Below are calculated values of the outward shift of the neighbours and defect formation energy for 8 point defects in crystals that contain germanium, obtained with PBE in CP2K.

| crystal | crystal structure | defect | mean outward shift of neighbours (Å) | defect formation energy (eV) |
|---|---|---|---|---|
| Si3Ge4Sn | Pmm2 | Ge vacancy (next to 4 Si), cell of 31 atoms | -0.164 | 3.6 |
| Si5Ge4Sn | Imm2 | Si vacancy (site 4 of 5), cell of 49 atoms | -0.609 | 0.7 |
| GeTe | R3m | Te vacancy, cell of 31 atoms | -0.327 | 2.6 |
| Si3Ge5 | P3m1 | Si vacancy (site 3 of 3), cell of 31 atoms | -0.112 | 2.1 |
| SiGe2Sn | P-4m2 | Si-on-Ge antisite, cell of 32 atoms | -0.047 | 0.1 |
| Si5Ge4Sn3 | P3m1 | Si-on-Ge antisite (site 2 of 4), cell of 36 atoms | -0.055 | 0.1 |
| GeSn3O8 | P2/m | O vacancy (site 1 of 4), cell of 23 atoms | -0.021 | 3.5 |
| SiGeO4 | C222_1 | Si-on-Ge antisite, cell of 24 atoms | -0.133 | -3.7 |

The defect formation energy is highest for the Ge vacancy in Si3Ge4Sn (3.6 eV) and lowest for the Si-on-Ge antisite in SiGeO4 (-3.7 eV). Sorting the crystals by defect formation energy gives no clear ordering of the outward shift of the neighbours.